# Calculated density, volume per atom and formation energy for crystals of two elements

This table covers 15 crystals of two elements. Listed are density, volume per atom and formation energy, calculated at the PET-MAD-S 1.6 level with UPET.

```
crystal               density (g/cm³)  volume per atom (Å³)  formation energy (eV/atom)
Ag3Sn4 (Amm2)                   8.334                22.728                       0.143
Li3La (Fm-3m)                   2.611                25.399                       0.123
Si3As4 (P31c)                   3.906                23.318                       0.089
SnPb3 (I-42d)                   9.785                31.408                       0.087
TiNb (R-3m)                     6.617                17.664                       0.073
Si2Ge (I4_1/amd)                3.403                20.952                       0.002
Mg5Pb (P-62m)                   3.879                23.453                      -0.037
Cu3Pd (Cu3Au type)              9.976                12.362                      -0.104
LaZn5 (P6/mmm)                  7.286                17.694                      -0.370
WB (Cmcm)                      15.616                10.349                      -0.395
TaIr2 (P6_422)                 19.982                15.661                      -0.479
VIr3 (Cu3Au type)              18.791                13.865                      -0.518
Li2Se (antifluorite)            2.877                17.864                      -1.435
Zr3N2 (R-3m)                    6.675                15.009                      -1.571
CuF2 (P2_1/c)                   4.916                11.433                      -1.711
```

Of all entries, Ag3Sn4 shows the highest formation energy and CuF2 the lowest: 0.143 eV/atom against -1.711 eV/atom. Volume per atom and formation energy tend to rise together: where volume per atom is larger, formation energy is usually higher. An exception: Li2Se has a volume per atom of 17.864 Å³ against 12.362 Å³ for Cu3Pd, so the larger value, but a formation energy of -1.435 eV/atom against -0.104 eV/atom, which is lower. TiNb and Li2Se have nearly the same volume per atom, 17.664 Å³ and 17.864 Å³, but clearly different formation energy: 0.073 eV/atom against -1.435 eV/atom.